### Band gap and density of crystals of two elements

We report here the band gap and density of 8 crystals of two elements, each calculated with rSCAN in VASP 6.6.1.

| crystal | structure | band gap (eV) | density (g/cm³) |
|---|---|---|---|
| WSi2 | I4/mmm | 0.0 | 9.921 |
| InNi3 | Cu3Au type | 0.0 | 9.561 |
| IrSi | P2_13 | 0.0 | 13.725 |
| NiCu | WC type | 0.0 | 9.341 |
| SiGe | P-3m1 | 0.4 | 3.905 |
| SiGe7 | Cm | 0.5 | 4.932 |
| PbS | rock salt | 0.7 | 7.514 |
| HgF2 | fluorite | 1.5 | 9.253 |

A larger band gap mostly goes together with a lower density. For HgF2 and SiGe, the trend does not hold: the band gap is 1.5 eV for HgF2 and 0.4 eV for SiGe, whereas the density is 9.253 g/cm³ and 3.905 g/cm³, respectively, so the density of HgF2 is higher.